**Crystals of the WC type: longitudinal speed of sound, minimum optical phonon frequency and lattice parameter a from calculation**

For 11 crystals of the WC type, the longitudinal speed of sound, minimum optical phonon frequency and lattice parameter a were calculated with PBEsol in the unnamed plane-wave code, and the table gathers the results.

| crystal | longitudinal speed of sound (km/s) | min. optical phonon at Γ (cm⁻¹) | a (Å) |
|---|---|---|---|
| LaLu | 2.627 | 50 | 3.54 |
| AuPt | 3.851 | 39 | 2.78 |
| CuAg | 4.383 | 95 | 2.75 |
| AuRu | 4.501 | 103 | 2.76 |
| CuIr | 4.921 | 108 | 2.65 |
| RhW | 5.356 | 143 | 2.76 |
| RuW | 5.556 | 122 | 2.75 |
| TaC | 5.972 | 507 | 3.02 |
| TaN | 6.813 | 533 | 2.92 |
| WC | 7.143 | 591 | 2.90 |
| NbC | 7.465 | 501 | 3.03 |

- No other crystal in the table reaches the minimum optical phonon frequency of WC, 591 cm⁻¹, and none falls below that of AuPt, 39 cm⁻¹.
- Where the longitudinal speed of sound is higher, the minimum optical phonon frequency is usually higher too.
- One pair that goes against it is NbC and TaN. Although NbC has the higher longitudinal speed of sound, 7.465 km/s compared with 6.813 km/s, its minimum optical phonon frequency of 501 cm⁻¹ is lower than the 533 cm⁻¹ of TaN.
- Those that contain carbon, 3 in all, reach a mean minimum optical phonon frequency of 533 cm⁻¹, while the remaining crystals average 149 cm⁻¹.